# Crystals of space group P-3m1: shear modulus, c-axis lattice thermal conductivity at 300 K, linear thermal expansion coefficient at 300 K and bulk modulus

For 15 crystals of space group P-3m1, the shear modulus, c-axis lattice thermal conductivity at 300 K, linear thermal expansion coefficient at 300 K and bulk modulus were calculated with PET-OMAD-S, using UPET. The results are given in the following table.

```
crystal   shear modulus (GPa)  c-axis lattice thermal conductivity at 300 K (W/(m K))  linear thermal expansion at 300 K (×10⁻⁶/K)  bulk modulus (GPa)
CaCd2As2                   30                                                     2.0                                           15                  54
CaZn2As2                   35                                                     3.1                                           16                  62
Y2O3                       48                                                     4.4                                           12                 147
CaMg2Sb2                   27                                                     4.5                                           16                  40
CaZn2P2                    44                                                     4.5                                           12                  72
SrMg2Sb2                   25                                                     5.6                                           17                  38
SrMg2As2                   35                                                     6.4                                           15                  48
Sc2GaN3                   104                                                     7.9                                           10                 206
SrZn2N2                    82                                                     9.0                                           10                 120
Sc2InN3                   115                                                     9.2                                            9                 197
Cs2PtC2                    15                                                    11.0                                           26                  38
K2PdC2                     16                                                    13.0                                           22                  36
Rb2PtC2                    18                                                    14.5                                           22                  40
K2PtC2                     19                                                    14.6                                           23                  43
Sc2AlN3                   148                                                    19.1                                            7                 221
```

Of all entries, Cs2PtC2 has the largest linear thermal expansion coefficient at 300 K (26 ×10⁻⁶/K) and Sc2AlN3 the smallest (7 ×10⁻⁶/K). In general, the shear modulus is lower where the linear thermal expansion coefficient at 300 K is larger. An exception is found in CaZn2As2 and CaCd2As2: the linear thermal expansion coefficient at 300 K of CaZn2As2 is larger (16 ×10⁻⁶/K against 15 ×10⁻⁶/K), but its shear modulus of 35 GPa is higher than the 30 GPa of CaCd2As2. The linear thermal expansion coefficient at 300 K follows no single direction in the series K2PtC2 23 ×10⁻⁶/K, Rb2PtC2 22 ×10⁻⁶/K, Cs2PtC2 26 ×10⁻⁶/K, in which one element descends its group.